## A table of c-axis product of resistivity and mean free path, c-axis Drude plasma energy and volume per atom for crystals of three elements

Each row of the table below is one of 12 crystals of three elements. The columns give the c-axis product of resistivity and mean free path, c-axis Drude plasma energy and volume per atom, which we calculated with PBE in VASP.

| crystal | c-axis product of resistivity and mean free path (×10⁻¹⁶ Ω m²) | c-axis Drude plasma energy (eV) | volume per atom (Å³) |
|---|---|---|---|
| Hf2AlCu (P3m1) | 25.571 | 2.61 | 18.69 |
| YGe2Pb2 (P-3m1) | 21.755 | 4.07 | 28.97 |
| Ga2Cu2Pt (R3m) | 18.186 | 5.03 | 14.58 |
| LaAu2Si2 (I4/mmm) | 15.433 | 4.88 | 19.81 |
| AlNiPt (P3m1) | 15.408 | 4.42 | 13.74 |
| CuAgSn2 (P-3m1) | 13.670 | 6.15 | 21.64 |
| TiNbAl2 (P4/mmm) | 11.298 | 5.05 | 16.52 |
| NiPdSi (P3m1) | 11.003 | 5.19 | 13.45 |
| Al2NiCu (R3m) | 10.194 | 6.39 | 13.55 |
| LaFe2Si2 (I4/mmm) | 9.118 | 4.45 | 16.30 |
| Ti2CN (R-3m) | 8.959 | 5.97 | 9.88 |
| ZrCo2Si2 (I4/mmm) | 8.476 | 5.43 | 13.54 |

As a rule, a higher c-axis Drude plasma energy went along with a smaller c-axis product of resistivity and mean free path in this table. The rule was a tendency, and it had exceptions. Not all crystals followed this. Compared with LaFe2Si2, CuAgSn2 had a higher c-axis Drude plasma energy, 6.15 eV against 4.45 eV, and still a larger c-axis product of resistivity and mean free path, 13.670 ×10⁻¹⁶ Ω m² against 9.118 ×10⁻¹⁶ Ω m².

We found a further exception when we compared Al2NiCu with ZrCo2Si2. The c-axis Drude plasma energy of Al2NiCu was higher, at 6.39 eV against 5.43 eV, while its c-axis product of resistivity and mean free path was larger, at 10.194 ×10⁻¹⁶ Ω m² against 8.476 ×10⁻¹⁶ Ω m². Looking down the c-axis Drude plasma energy column, we found the largest value for Al2NiCu (6.39 eV) and the smallest for Hf2AlCu (2.61 eV). We compared Ga2Cu2Pt and TiNbAl2, which had nearly the same c-axis Drude plasma energy: 5.03 eV and 5.05 eV. Their c-axis product of resistivity and mean free path came out clearly different, at 18.186 ×10⁻¹⁶ Ω m² and 11.298 ×10⁻¹⁶ Ω m².

It is common for PBE to give slightly larger volumes than measurement does, and so slightly lower densities.